### Density, mean nearest-neighbour distance and minimum direct gap across a set of crystals that contain sulfur

We calculated the density, mean nearest-neighbour distance and minimum direct gap of 7 crystals that contain sulfur with rev-vdW-DF2, running the calculations in VASP. The table gathers the results. The mean atomic mass in the table is not a result of the calculations. It follows directly from the chemical formula.

```
crystal    structure  density (g/cm³)  mean atomic mass (u)  mean nearest-neighbour distance (Å)  minimum direct gap (eV)
SnS2       CdI2 type              4.4                  60.9                                 2.59                      1.6
Sb2S3           Pnma              4.7                  67.9                                 2.55                      1.2
ZrHfSeS3        P3m1              5.4                  74.1                                 2.58                      1.0
AsSI            Pnma              4.8                  78.0                                 2.52                      1.5
Mo4Se7S           Pm              6.6                  80.7                                 2.51                      1.1
W2SeS3            Pm              8.0                  90.5                                 2.44                      1.5
Pb4TeSeS2       Pmm2              7.9                 137.4                                 2.83                      0.4
```

In this table, mean atomic mass and density tend to move in the same direction, with a higher mean atomic mass in most cases pairing with a higher density. Not every pair follows this rule. AsSI has a higher mean atomic mass than ZrHfSeS3 (78.0 u against 74.1 u), yet its density is lower: 4.8 g/cm³ against 5.4 g/cm³. Even with heavier atoms, AsSI ends up less dense than ZrHfSeS3. The larger volume per atom explains this fully, since it is 27.1 Å³ for AsSI and 22.9 Å³ for ZrHfSeS3.